# A table of crystals of space group Fm-3m with their maximum zone-centre phonon frequency without LO shift and minimum optical phonon frequency

Calculations with MACE-MPA-0 in MACE supply the maximum zone-centre phonon frequency without LO shift and minimum optical phonon frequency of 12 crystals of space group Fm-3m, and these values make up the table below.

| crystal | max. phonon at Γ, no LO shift (cm⁻¹) | min. optical phonon at Γ (cm⁻¹) |
|---|---|---|
| Ca2TiSnO6 | 833.53 | −222.3 |
| Cd2MoSiO6 | 827.67 | −249.2 |
| K2NbVO6 | 824.48 | −296.5 |
| Sr2HfSiO6 | 795.33 | 92.8 |
| HfRuSn2O6 | 785.31 | −156.8 |
| ScPb2BiO6 | 744.11 | −181.7 |
| HgPb2TeO6 | 709.79 | −211.1 |
| La2TiFeO6 | 664.27 | −235.8 |
| Co21Ni2B6 | 571.35 | 87.3 |
| TaSnPb2O6 | 533.94 | −152.0 |
| Li3Ge | 374.04 | 221.8 |
| Na3As | 180.15 | 94.3 |

A higher maximum zone-centre phonon frequency without LO shift is generally accompanied by a lower minimum optical phonon frequency in this table. One exception is Sr2HfSiO6. Its maximum zone-centre phonon frequency without LO shift of 795.33 cm⁻¹ exceeds the 664.27 cm⁻¹ of La2TiFeO6, while its minimum optical phonon frequency, at 92.8 cm⁻¹, is higher than that of La2TiFeO6, at −235.8 cm⁻¹. A comparison of Sr2HfSiO6 and HfRuSn2O6 is instructive. Their maximum zone-centre phonon frequencies without LO shift nearly coincide, at 795.33 cm⁻¹ and 785.31 cm⁻¹, while their minimum optical phonon frequencies are 92.8 cm⁻¹ and −156.8 cm⁻¹.

Where the table lists a negative phonon frequency, the frequency is in fact imaginary. We conclude that the structure, as given, is not stable.